The following table collects minimum direct gap and mean nearest-neighbour distance for 16 crystals that contain aluminium. These are calculated values, obtained with AM05 using Quantum ESPRESSO. The mean atomic mass in the table is not a result of the calculations. It follows directly from the formula.

| crystal | minimum direct gap (eV) | mean atomic mass (u) | mean nearest-neighbour distance (Å) |
|---|---|---|---|
| LiAlO2 (R-3m) | 6.36 | 16.48 | 1.969 |
| NaAlO2 (R-3m) | 4.80 | 20.49 | 2.049 |
| ScAl3N4 (P-43m) | 3.64 | 22.74 | 1.936 |
| ScAlO3 (R-3) | 4.74 | 23.99 | 1.936 |
| Sc2AlN3 (P-3m1) | 1.77 | 26.49 | 2.155 |
| AlP (wurtzite) | 2.30 | 28.98 | 2.369 |
| AlCuO2 (R-3m) | 0.93 | 30.63 | 2.019 |
| YAlO3 (I4/mcm) | 3.65 | 32.78 | 1.965 |
| YAlN2 (P3m1) | 2.36 | 35.98 | 1.981 |
| YAlN2 (P4/mmm) | 0.41 | 35.98 | 2.279 |
| AlInO3 (I4/mcm) | 0.85 | 37.96 | 1.939 |
| Al4As3P (R3m) | 1.98 | 45.46 | 2.426 |
| Al4As3P (P-4m2) | 1.41 | 45.46 | 2.430 |
| AlAs (zinc blende) | 1.85 | 50.95 | 2.464 |
| AlGaIn2S6 (P-6m2) | 0.33 | 51.87 | 2.434 |
| GaAlSb2 (P-4m2) | 0.50 | 85.06 | 2.657 |

If we compare the mean nearest-neighbour distance with the mean atomic mass, we see a general tendency for a larger mean nearest-neighbour distance to come with a higher mean atomic mass. Sc2AlN3 and AlInO3 are one example that goes against this tendency. Sc2AlN3 has the larger mean nearest-neighbour distance (2.155 Å against 1.939 Å), but its mean atomic mass is lower: 26.49 u against 37.96 u. Likewise, NaAlO2 has a larger mean nearest-neighbour distance than YAlO3 (2.049 Å and 1.965 Å), and still its mean atomic mass is lower, at 20.49 u for NaAlO2 and 32.78 u for YAlO3.